The table below holds the longitudinal speed of sound, Debye temperature, bulk modulus and volume per atom for 10 crystals that contain nitrogen. All values are computed with PET-OMat-S in UPET 0.3.1.

| crystal | structure | longitudinal speed of sound (km/s) | elastic Debye temperature (K) | bulk modulus (GPa) | volume per atom (Å³) |
|---|---|---|---|---|---|
| In7As2P3N2 | Imm2 | 4.478 | 279.79 | 65.24 | 23.9 |
| HfCdN2 | I4_1/amd | 5.238 | 402.74 | 170.70 | 12.9 |
| Ta3NbN4 | C2/c | 6.611 | 549.24 | 343.83 | 10.8 |
| Ta2WMoN4 | Amm2 | 6.618 | 556.03 | 350.00 | 10.6 |
| VWN2 | Pmm2 | 7.388 | 655.93 | 354.88 | 9.5 |
| ZrVN2 | P3m1 | 7.601 | 634.40 | 231.16 | 10.5 |
| ZrCr4Mo3N8 | Cm | 8.163 | 748.55 | 274.02 | 9.5 |
| Al3P2N | Imm2 | 8.252 | 605.53 | 100.70 | 16.8 |
| ZrSi4GeN8 | I-4 | 8.603 | 648.48 | 205.04 | 11.0 |
| Ti4MoCN4 | R3m | 8.807 | 760.86 | 272.69 | 9.8 |

On the whole, a larger volume per atom goes with a lower bulk modulus in this table. This does not hold for Ta3NbN4 and ZrVN2: Ta3NbN4 has the larger volume per atom of the two, 10.8 Å³ against 10.5 Å³, and still the higher bulk modulus, 343.83 GPa against 231.16 GPa. For Ta3NbN4 I get a volume per atom of 10.8 Å³ and for ZrSi4GeN8 one of 11.0 Å³, nearly the same. The bulk modulus, however, is 343.83 GPa for Ta3NbN4 and 205.04 GPa for ZrSi4GeN8.